What follows is a table of 17 films with (110) faces that contain molybdenum with their mean nearest-neighbour distance and surface energy. None of the values is measured. All were calculated at the PET-OMAD-S level using UPET 0.3.1.

```
crystal         crystal structure    film  mean nearest-neighbour distance (Å)  surface energy (J/m²)
ZnMoO4(110)                  P2/c  10.8 Å                               1.8253                  0.636
Ba2CaMoO6(110)              Fm-3m   8.8 Å                               2.1109                  0.973
TaMo2SbN2(110)               P4mm   8.7 Å                               2.1479                  1.206
ZrAlMoN3(110)                I4mm   6.5 Å                               2.0338                  1.272
WMoN2(110)                   Pmm2   9.1 Å                               2.0855                  1.754
WMoSi3Ge(110)                P4mm   9.2 Å                               2.5418                  2.030
Mo6C5(110)                   C2/m   8.8 Å                               2.0194                  2.152
TiMoSi2(110)               P2_1/m   9.2 Å                               2.4417                  2.173
MoB4(110)                    Immm  10.1 Å                               1.8428                  2.277
TiMoSi4(110)                 F222   8.2 Å                               2.4586                  2.517
TaNbMo2(110)              Heusler   4.5 Å                               2.6156                  2.713
TiTa4Mo5(110)              P4/mmm   4.5 Å                               2.5984                  2.720
MoB(110)                 I4_1/amd   5.5 Å                               2.0395                  2.955
WMo6(110)                    C2/m   4.3 Å                               2.4640                  3.128
WMo(110)                   P4/mmm   6.7 Å                               2.6604                  3.314
Ta2W2Mo3(110)                C2/m  13.1 Å                               2.6616                  3.376
W6Mo(110)                    C2/m   8.7 Å                               2.6196                  3.690
```

The surface energy and the mean nearest-neighbour distance tend to move together. A higher surface energy usually comes with a larger mean nearest-neighbour distance, but not in every case. MoB(110) does not fit this tendency: its surface energy is higher than that of WMoSi3Ge(110) (2.955 J/m² against 2.030 J/m²), yet its mean nearest-neighbour distance is smaller (2.0395 Å against 2.5418 Å). Likewise, when we compare MoB4(110) with TaMo2SbN2(110), MoB4(110) has the higher surface energy of the two, at 2.277 J/m² versus 1.206 J/m², whereas its mean nearest-neighbour distance, 1.8428 Å, is smaller than that of TaMo2SbN2(110), which is 2.1479 Å. The surface energy spans from 0.636 J/m² for ZnMoO4(110) up to 3.690 J/m² for W6Mo(110).